# How films that contain germanium compare in minimum direct gap, ionisation energy and electron affinity

What follows are the calculated minimum direct gap, ionisation energy and electron affinity of 10 films that contain germanium. The method was PBEsol, and the program was VASP. The crystal structures were relaxed beforehand with PBE.

```
crystal,crystal structure,film,minimum direct gap (eV),ionisation energy (eV),electron affinity (eV)
Si3Ge(001),Cmcm,"3.9 Å, H-capped",2.052,5.1,3.01
Si2GeSn(11-20),R3m,"4.1 Å, H-capped",1.906,5.0,3.15
SiGe(11-20),P-3m1,"5.9 Å, H-capped",2.153,5.1,3.19
SiGe3Sn2(010),Cm,"6.4 Å, H-capped",1.446,4.7,3.57
Si3Ge2Sn(100),Imm2,"6.1 Å, H-capped",1.006,4.6,3.58
GeSn(110),zinc blende,"6.6 Å, H-capped",0.981,4.6,3.82
GeSnTeS(010),Cm,8.4 Å,1.002,4.8,3.97
Si7Ge(010),Cmm2,"19.0 Å, H-capped",0.486,4.4,4.02
Ge3C(11-20),–,"7 Å, Ge at the surface",0.473,4.5,4.35
Si5Ge2C(100),I-4,13.2 Å,0.426,4.9,4.49
```

The minimum direct gap spans a range from 0.426 eV for Si5Ge2C(100) to 2.153 eV for SiGe(11-20). Look down the table, and a pattern appears. A larger minimum direct gap generally goes with a smaller electron affinity. Compare SiGe(11-20) with Si3Ge(001). The minimum direct gap is 2.153 eV for SiGe(11-20) and 2.052 eV for Si3Ge(001). The electron affinity is 3.19 eV for SiGe(11-20) and 3.01 eV for Si3Ge(001). So SiGe(11-20) has the larger minimum direct gap but the larger electron affinity.